# Surface energy and mean nearest-neighbour distance of films with (100) faces that contain oxygen

Here are the calculated surface energy and mean nearest-neighbour distance of 18 films with (100) faces that contain oxygen. Method: rigid-ion Morse, run in LAMMPS 22 Jul 2025.

```
crystal         crystal structure    film  surface energy (J/m²)  mean nearest-neighbour distance (Å)
Sr2ZrSnO6(100)             P4/mbm  11.6 Å                  1.762                               2.1326
Sr2TiO4(100)               I4/mmm   5.8 Å                  1.096                               2.1100
Mg2ZnO3(100)                 C2/m   6.4 Å                  1.065                               2.0973
MgZnO2(100)                  Pmmn   9.0 Å                  1.977                               2.0330
Mg3Zn2O5(100)                C2/m  13.0 Å                  2.775                               2.0099
SrCaTi2O6(100)              I-42m  10.9 Å                  1.580                               2.0026
SnO2(100)                  rutile   4.8 Å                  2.168                               1.9675
MgZn4O5(100)                  I-4  10.8 Å                  1.985                               1.9502
ZrTiO4(100)                 I-4m2   9.7 Å                  1.792                               1.9412
GeO2(100)                  rutile  15.6 Å                  2.099                               1.8510
ZrGeO4(100)                 I-4m2   3.8 Å                  1.713                               1.8450
MgTiO3(100)                  C2/m  12.7 Å                  0.693                               1.8416
TiO2(100)                    C2/m   5.9 Å                  1.015                               1.8387
TiGeO4(100)                 I-4m2   7.4 Å                  1.684                               1.8155
ZrSiO4(100)                 I-4m2   9.3 Å                  1.719                               1.8075
ScAlO3(100)                  C2/m  18.5 Å                  1.006                               1.8067
SiGeO4(100)                  Cmmm  15.2 Å                  2.002                               1.7877
TiSiO4(100)                  Cmmm   9.5 Å                  2.024                               1.7857
```

Sorted by surface energy, the crystals show no clear pattern in mean nearest-neighbour distance. In surface energy, MgTiO3(100) sits at the bottom with 0.693 J/m². Mg3Zn2O5(100) sits at the top with 2.775 J/m².